Crystals of space group C2/m: formation energy and density of states near the Fermi level

For 12 crystals of space group C2/m, the formation energy and density of states near the Fermi level were calculated with rev-vdW-DF2 using Quantum ESPRESSO 7.5. The results are collected in the following table. The mean atomic mass is not a product of the calculations. It is fixed by the chemical formula.

| crystal | formation energy (eV/atom) | mean atomic mass (u) | DOS within 0.2 eV of the Fermi level (states/eV per atom) |
|---|---|---|---|
| Ta2PdS6 | -0.984 | 73 | 0.15 |
| Ba2Ge2Se3S3 | -0.967 | 75 | 0.19 |
| CuBr2 | -0.511 | 74 | 0.67 |
| Pt3Se4S2 | -0.400 | 107 | 0.16 |
| CuI2 | -0.370 | 106 | 0.54 |
| Ge2Sn2Se3S3 | -0.346 | 72 | 0.39 |
| PtMoSe4 | -0.269 | 101 | 0.54 |
| Ge2Pb2Se3S3 | -0.248 | 89 | 0.42 |
| SiSeBr2 | -0.236 | 67 | 0.25 |
| PdSb2S6 | -0.211 | 60 | 0.30 |
| AgAuS2 | -0.139 | 92 | 0.12 |
| AlBSb2 | 0.328 | 70 | 0.27 |

CuBr2 shows the highest density of states near the Fermi level, 0.67 states/eV per atom, whereas AgAuS2 shows the lowest, 0.12 states/eV per atom. The mean atomic mass and the density of states near the Fermi level do not appear to be related in any clear way here. Although the mean atomic mass is almost identical for Ba2Ge2Se3S3 and CuBr2, at 75 u and 74 u, their density of states near the Fermi level differs markedly: 0.19 states/eV per atom against 0.67 states/eV per atom. Averaged over the 7 crystals that contain sulfur, the density of states near the Fermi level is 0.25 states/eV per atom. For the others the average is 0.45 states/eV per atom.